# Band gap, mean nearest-neighbour distance, ionisation energy and electron affinity across films that contain fluorine

The table below collects the band gap, mean nearest-neighbour distance, ionisation energy and electron affinity for 9 films that contain fluorine, computed with r2SCAN+D3(BJ)-ATM in the unnamed plane-wave code.

| crystal | crystal structure | film | band gap (eV) | mean nearest-neighbour distance (Å) | ionisation energy (eV) | electron affinity (eV) |
|---|---|---|---|---|---|---|
| KF(110) | rock salt | 9.4 Å | 5.5 | 2.582 | 5.9 | 0.5 |
| SrF2(311) | fluorite | 5.3 Å | 5.6 | 2.303 | 6.5 | 0.9 |
| BaZnF4(010) | Cmc2_1 | 7.3 Å | 5.4 | 2.094 | 7.6 | 2.2 |
| RbSbF6(11-20) | R-3 | 7.7 Å | 6.4 | 2.005 | 10.2 | 3.8 |
| K2NaAlF6(110) | Fm-3m | 5.7 Å | 6.3 | 2.000 | 7.8 | 1.4 |
| Li2TiF6(001) | P4_2/mnm | 18.1 Å | 5.1 | 1.888 | 8.8 | 3.7 |
| GaInF6(11-20) | R-3 | 10.3 Å | 4.2 | 1.883 | 10.1 | 5.9 |
| KSrCO3F(11-20) | P-6m2 | 7.8 Å | 4.2 | 1.821 | 5.7 | 1.5 |
| KCaCO3F(11-20) | P-6m2 | 7.7 Å | 4.6 | 1.762 | 6.0 | 1.4 |

As a rough rule in this table, a larger band gap goes along with a larger mean nearest-neighbour distance, with some exceptions. Not every pair fits. With 6.4 eV, RbSbF6(11-20) has a larger band gap than KF(110) (5.5 eV), and still its mean nearest-neighbour distance of 2.005 Å is smaller than that of KF(110), 2.582 Å.